What follows is a table of lattice parameter a and density for 6 crystals of space group R32, computed with VASP 6.6.1 at the optB86b-vdW level. The mean atomic mass in the table is not a result of the calculations but follows directly from the chemical formula.

```json
[
  {"crystal": "WMo2C3", "a (Å)": 5.04, "density (g/cm³)": 11.0, "mean atomic mass (u)": 68.63},
  {"crystal": "Au5Sn", "a (Å)": 5.13, "density (g/cm³)": 16.6, "mean atomic mass (u)": 183.93},
  {"crystal": "W2MoC3", "a (Å)": 5.05, "density (g/cm³)": 13.3, "mean atomic mass (u)": 83.28},
  {"crystal": "Ta2VN3", "a (Å)": 5.00, "density (g/cm³)": 12.4, "mean atomic mass (u)": 75.81},
  {"crystal": "Au5Pd", "a (Å)": 4.95, "density (g/cm³)": 17.7, "mean atomic mass (u)": 181.88},
  {"crystal": "AgAu5", "a (Å)": 5.00, "density (g/cm³)": 17.3, "mean atomic mass (u)": 182.12}
]
```

Of all entries, Au5Pd has the highest density, at 17.7 g/cm³, while WMo2C3 has the lowest density, at 11.0 g/cm³. Looking at the density and the mean atomic mass side by side, the two tend to increase together: a higher density mostly comes with a higher mean atomic mass. Set against Au5Sn, Au5Pd breaks the pattern: with 17.7 g/cm³ its density is higher than the 16.6 g/cm³ of Au5Sn, but with 181.88 u its mean atomic mass is lower than the 183.93 u of Au5Sn. Although the atoms of Au5Sn are heavier on average than those of Au5Pd, Au5Sn has the lower density. Density is the mean atomic mass divided by the volume per atom, and the volume per atom of Au5Sn, 18.4 Å³, is larger than the 17.0 Å³ of Au5Pd, which is enough to explain the result. The mean density is 17.2 g/cm³ among the 3 crystals that contain gold and 12.2 g/cm³ among the rest.